# Status of the mean nearest-neighbour distance and surface energy calculations for films that contain bismuth

I have now computed mean nearest-neighbour distance and surface energy for 8 films that contain bismuth with PET-OMat-S, running UPET 0.3.1, and the results are collected in the following table.

| crystal | crystal structure | film | mean nearest-neighbour distance (Å) | surface energy (J/m²) |
|---|---|---|---|---|
| SrBiSbO6(11-20) | P312 | 10.9 Å | 2.0662 | 1.0 |
| KBiO3(11-20) | R-3c | 6.0 Å | 2.2030 | 0.5 |
| LaBiSe2O(100) | P4/nmm | 8.2 Å | 2.5337 | 0.4 |
| LiPd2Bi(110) | P4/mmm | 4.8 Å | 2.6324 | 0.4 |
| Al2BiAs(11-20) | R3m | 4.3 Å | 2.5143 | 0.4 |
| Bi2SeO2(101) | I4/mmm | 3.7 Å | 2.3004 | 0.3 |
| TlBi(110) | zinc blende | 4.8 Å | 2.9975 | 0.1 |
| BiSbSe3(100) | Pnma | 11.6 Å | 2.7251 | 0.0 |

The surface energy ranges from 0.0 J/m² for BiSbSe3(100) to 1.0 J/m² for SrBiSbO6(11-20). On the whole, a smaller mean nearest-neighbour distance is mostly found in the crystals whose surface energy is higher.

I note an exception in LaBiSe2O(100) compared with Bi2SeO2(101): its surface energy is higher (0.4 J/m² versus 0.3 J/m²), while its mean nearest-neighbour distance is larger (2.5337 Å versus 2.3004 Å). The mean surface energy differs between the two groups, at 0.6 J/m² for the 4 crystals that contain oxygen and 0.2 J/m² for all others.